A table of calculated ionisation energy, surface energy and band gap for films with (11-20) faces

We calculated the ionisation energy, surface energy and band gap of 14 films with (11-20) faces with PBE, using GPAW, and collected the results in the table below.

| crystal | crystal structure | film | ionisation energy (eV) | surface energy (J/m²) | band gap (eV) |
|---|---|---|---|---|---|
| ScAlN2(11-20) | R-3m | 4.6 Å | 3.635 | 2.86 | 0.24 |
| GaInBiAs(11-20) | R3m | 6.7 Å | 4.497 | 0.39 | 0.25 |
| GeSnSe2(11-20) | R3m | 6.2 Å | 4.676 | 0.30 | 0.58 |
| SrMg2N2(11-20) | P-3m1 | 7.3 Å | 3.362 | 1.28 | 0.66 |
| GaBSb2(11-20) | R3m | 4.1 Å | 5.023 | 0.34 | 0.91 |
| GaInSb2(11-20) | R3m | 4.5 Å | 4.851 | 0.31 | 1.02 |
| LiInTe2(11-20) | P3m1 | 6.9 Å | 5.425 | 0.21 | 1.18 |
| Zn2Hg2SeS3(11-20) | P3m1 | 8.2 Å | 5.869 | 0.24 | 1.34 |
| AlInAsP(11-20) | R3m | 8.2 Å | 5.312 | 0.53 | 1.36 |
| NaAgBrCl(11-20) | R3m | 8.3 Å | 5.722 | 0.19 | 2.43 |
| RbYS2(11-20) | R-3m | 8.2 Å | 4.488 | 0.54 | 2.51 |
| Mg2SeS(11-20) | P3m1 | 12.5 Å | 6.325 | 0.45 | 3.00 |
| CsRbICl(11-20) | R3m | 7.7 Å | 5.042 | 0.16 | 3.32 |
| LiAlS2(11-20) | R3m | 3.8 Å | 6.443 | 0.11 | 3.53 |

- In general, a higher ionisation energy went together with a lower surface energy, although not in every case.
- The tendency did not hold for Mg2SeS(11-20) compared with CsRbICl(11-20): with a higher ionisation energy (6.325 eV against 5.042 eV), Mg2SeS(11-20) had a higher surface energy, 0.45 J/m² against 0.16 J/m².
- Averaged over the 3 crystals that contain aluminium, the surface energy was 1.17 J/m². The remaining crystals averaged 0.40 J/m².